Computed surface energy, mean nearest-neighbour distance and work function in films with (010) faces

For 9 films with (010) faces I calculated the surface energy, mean nearest-neighbour distance and work function with PBEsol, using VASP 6.6.1, and the following table sets out the results.

\begin{tabular}{lrrrrr}
\hline
crystal & crystal structure & film & surface energy (J/m²) & mean nearest-neighbour distance (Å) & work function (eV) \\
\hline
Lu3NiPt2Bi3(010) & Imm2 & 6.9 Å & 1.231 & 2.729 & 3.961 \\
AlGa3Sb4(010) & Cm & 6.5 Å & 0.599 & 2.651 & 4.673 \\
WMo(010) & Cmmm & 4.4 Å & 3.197 & 2.570 & 4.550 \\
W2Mo(010) & Fmmm & 4.5 Å & 3.264 & 2.567 & 4.608 \\
TiAl4Ni(010) & Amm2 & 5.9 Å & 1.697 & 2.550 & 4.286 \\
HfSi(010) & Pnma & 5.6 Å & 2.087 & 2.521 & 3.889 \\
Pt3TeSe4S(010) & Cm & 7.6 Å & 1.037 & 2.420 & 5.008 \\
NiRuGe2(010) & Pmn2\_1 & 16.8 Å & 2.536 & 2.394 & 4.585 \\
ScInN2(010) & C2/m & 8.1 Å & 2.276 & 2.174 & 4.263 \\
\hline
\end{tabular}

If we sort the table by work function, HfSi(010) comes at one end with 3.889 eV and Pt3TeSe4S(010) at the other with 5.008 eV. Knowing the surface energy of a crystal in this table tells us little about its work function.